Calculated values (PBEsol, VASP) of the lattice parameter a, elastic constant C12, linear thermal expansion coefficient at 300 K and Poisson's ratio are tabulated for 9 crystals with the Heusler structure that contain tin.

| crystal | a (Å) | C12 (GPa) | linear thermal expansion at 300 K (×10⁻⁶/K) | Poisson's ratio |
|---|---|---|---|---|
| LuRu2Sn | 6.46 | 131.3 | 8.47 | 0.312 |
| MgNi2Sn | 6.09 | 112.7 | 15.37 | 0.318 |
| YCu2Sn | 6.54 | 78.9 | 17.01 | 0.327 |
| LiAg2Sn | 6.55 | 71.3 | 23.24 | 0.371 |
| ScPd2Sn | 6.50 | 133.7 | 15.09 | 0.385 |
| LiNi2Sn | 5.92 | 122.0 | 13.43 | 0.388 |
| LuPd2Sn | 6.62 | 121.6 | 15.95 | 0.389 |
| YAg2Sn | 6.91 | 83.2 | 17.78 | 0.399 |
| YAu2Sn | 6.93 | 100.8 | 14.94 | 0.417 |

Of all entries, the Poisson's ratio is highest for YAu2Sn, at 0.417, and lowest for LuRu2Sn, at 0.312. The Poisson's ratio and the lattice parameter a tend to increase together. An exception is LiNi2Sn: its Poisson's ratio is higher than that of YCu2Sn (0.388 against 0.327), yet its lattice parameter a is smaller (5.92 Å against 6.54 Å).